Crystals that contain zinc and their minimum direct gaps

The table below covers 13 crystals that contain zinc. The minimum direct gaps in it were calculated with PBE0@PBE, using GPAW. One thing to keep in mind: the structures were relaxed beforehand with a different method, PBE. Keep in mind that the mean atomic mass comes from the formula, not from the calculations.

\begin{tabular}{lrrr}
\hline
crystal & structure & minimum direct gap (eV) & mean atomic mass (u) \\
\hline
MgZn2CdO4 & P-42m & 3.030 & 41.4 \\
MgZn2CdO4 & P3m1 & 2.775 & 41.4 \\
MgZnO2 & I4\_1/amd & 5.060 & 30.4 \\
MgZn2SnO4 & P-42m & 2.331 & 42.2 \\
Zn5CdS6 & P3m1 & 3.338 & 52.6 \\
Zn2SeS & P-4m2 & 3.256 & 60.4 \\
Zn4HgTe5 & Imm2 & 1.994 & 110.0 \\
ZnGeO3 & Ibam & 4.962 & 37.2 \\
ZnIn2Se4 & I-4 & 2.384 & 87.3 \\
Zn2As2O7 & C2/m & 4.724 & 35.7 \\
ZnSnO2 & R-3m & 1.934 & 54.0 \\
Zn2Al3InO8 & Cm & 4.710 & 32.5 \\
MgZn5S6 & Cm & 4.056 & 45.3 \\
\hline
\end{tabular}

Now compare minimum direct gap with mean atomic mass: crystals with a larger minimum direct gap mostly have a lower mean atomic mass. Against the trend, Zn2SeS has a larger minimum direct gap than MgZn2SnO4, 3.256 eV against 2.331 eV, and a mean atomic mass that is higher, 60.4 u against 42.2 u. The minimum direct gap spans from 1.934 eV for ZnSnO2 up to 5.060 eV for MgZnO2.